**Computed substitution energy and distance to the site's neighbours of selected point defects in crystals that contain selenium**

The table below lists the substitution energy and distance to the site's neighbours of 18 point defects in crystals that contain selenium, all calculated with PBEsol in the unnamed plane-wave code.

\begin{tabular}{lrrrr}
\hline
crystal & crystal structure & defect & substitution energy (eV) & mean distance to neighbours (Å) \\
\hline
La2SeS & P4/mmm & Cl-doped, cell of 32 atoms & 0.881 & 3.051 \\
SnPb4Se5 & R-3m & Li-doped, cell of 30 atoms & -0.570 & 2.913 \\
GeSe & – & Sb-doped, sheet, cell of 32 atoms & 0.933 & 2.812 \\
CdSe & rock salt & Ag-doped, cell of 32 atoms & 1.172 & 2.807 \\
Sb3AsTe2Se3S & Cm & Ge-doped, cell of 30 atoms & 0.272 & 2.791 \\
Nb3Se4 & P6\_3/m & Te-doped, cell of 42 atoms & 1.318 & 2.774 \\
WMoSe4 & – & Sb-doped, sheet, cell of 36 atoms & 2.109 & 2.759 \\
Cd2SnSeS2 & I4mm & Ag-doped, cell of 30 atoms & 0.456 & 2.752 \\
Cu2HgSnSe4 & I-42m & In-doped, cell of 40 atoms & -0.252 & 2.602 \\
ZnInAsSe & R3m & Ga-doped, cell of 28 atoms & 0.907 & 2.591 \\
AlCuSe2 & I-42d & Sn-doped, cell of 32 atoms & 2.860 & 2.587 \\
Ti3SeS2 & Cm & Hf-doped, cell of 36 atoms & 0.214 & 2.545 \\
Cu3AsSe4 & I-42m & Te-doped, cell of 32 atoms & 0.355 & 2.541 \\
Zn5HgTe5Se & P3m1 & Cu-doped, cell of 36 atoms & 1.032 & 2.505 \\
Cd5Te2SeS2 & R3m & P-doped, cell of 30 atoms & 1.661 & 2.485 \\
Cd3Se2S & Cm & P-doped, cell of 36 atoms & 2.208 & 2.483 \\
Cu2ZnSnSe4 & I-4 & Pt-doped, cell of 40 atoms & 1.585 & 2.434 \\
Cu3PSe4 & I-42m & Mo-doped, cell of 40 atoms & 0.041 & 2.377 \\
\hline
\end{tabular}

Cl-doped La2SeS comes out with the largest distance to the site's neighbours in the table, 3.051 Å, whilst Mo-doped Cu3PSe4 has the smallest distance to the site's neighbours, 2.377 Å. No clear trend links the substitution energy to the distance to the site's neighbours in this set of results. With nearly equal distance to the site's neighbours, 2.602 Å for In-doped Cu2HgSnSe4 and 2.587 Å for Sn-doped AlCuSe2, the two crystals still have a clearly different substitution energy, -0.252 eV and 2.860 eV.